### Films with (110) faces: computed mean nearest-neighbour distance and surface energy

The table below lists mean nearest-neighbour distance and surface energy for 10 films with (110) faces, all calculated with MACE-MPA-0 in MACE.

```
crystal         crystal structure    film  mean nearest-neighbour distance (Å)  surface energy (J/m²)
In2Ni3Bi2(110)               C2/m   4.0 Å                               2.5277                   0.65
TlPbI3(110)                  Cmcm  13.1 Å                               3.2123                   0.12
PbSnS2(110)                Pmc2_1  14.8 Å                               2.6490                   0.21
FeRu(110)               CsCl type   8.4 Å                               2.5466                   2.17
FeNi2(110)                   Pmmm   8.1 Å                               2.4405                   2.23
SrSi2(110)               I4_1/amd   4.7 Å                               2.6248                   0.69
GaAs(110)             zinc blende  10.1 Å                               2.4678                   0.58
InPd(110)               CsCl type   6.9 Å                               2.8052                   0.67
LiHg(110)               CsCl type   6.9 Å                               2.8725                   0.51
LaTaN2O(110)                 Fmmm   5.6 Å                               2.0478                   0.97
```

Of all the crystals listed, FeNi2(110) has the highest surface energy (2.23 J/m²) and TlPbI3(110) the lowest (0.12 J/m²). Sorting by mean nearest-neighbour distance mostly sorts by surface energy in reverse: crystals with a larger mean nearest-neighbour distance generally show a lower surface energy. Compare SrSi2(110) with GaAs(110): SrSi2(110) has the larger mean nearest-neighbour distance, 2.6248 Å against 2.4678 Å, and still its surface energy is higher, 0.69 J/m² against 0.58 J/m². Close mean nearest-neighbour distance values do not guarantee close surface energy values. FeNi2(110) and GaAs(110) sit at 2.4405 Å and 2.4678 Å for mean nearest-neighbour distance, but at 2.23 J/m² and 0.58 J/m² for surface energy.